For this entry we calculated the net spin moment per atom and work function of 6 films that contain cobalt, using vdW-DF as implemented in SIESTA 5.4.2. We did not relax the structures again here. They come from an earlier relaxation with PBE.

| crystal | crystal structure | film | net moment per atom (μB) | work function (eV) |
|---|---|---|---|---|
| Ti2Al3Co5Cu5(100) | – | 7 Å, Ti at the surface | 0.13 | 3.62 |
| TiCo(110) | CsCl type | 10.5 Å | 0.12 | 3.66 |
| Al3In2Co5Cu5(100) | – | 7 Å, In at the surface | 0.17 | 4.07 |
| Al3Co5Cu5Sn2(100) | – | 7 Å, Sn at the surface | 0.14 | 4.18 |
| MnCo3(110) | Pmmm | 8.1 Å | 1.97 | 4.47 |
| FeCoNi(001) | P2/m | 6.1 Å | 1.73 | 4.68 |

On the whole, the net spin moment per atom goes up as the work function goes up. Expect some exceptions. Take TiCo(110) (work function 3.66 eV, net spin moment per atom 0.12 μB) and Ti2Al3Co5Cu5(100) (work function 3.62 eV, net spin moment per atom 0.13 μB). The first has the larger work function, but its net spin moment per atom is smaller, which goes against the trend.